Computed band gaps for crystals of space group R3m

Below are calculated band gaps for 10 crystals of space group R3m. The values come from SCAN calculations run in VASP 6.6.1. The structures used here come from an earlier relaxation with r2SCAN+D3(BJ). Mean atomic masses are taken from the chemical formula, not calculated.

```
crystal   band gap (eV)  mean atomic mass (u)
TaS2              0.000                    82
MoTeS             0.584                    85
GaTlTeSe          0.207                   120
TaTeS             0.000                   114
TaWS4             0.000                    82
ReTeS             0.000                   115
ZnSiO3            0.000                    28
WS2               1.193                    83
ZnSnO3            0.357                    46
HgPbS2            0.521                   118
```

No systematic dependence of the mean atomic mass on the band gap is apparent. Splitting the table into the 3 crystals that contain tantalum and the rest gives mean band gaps of 0.000 eV and 0.409 eV.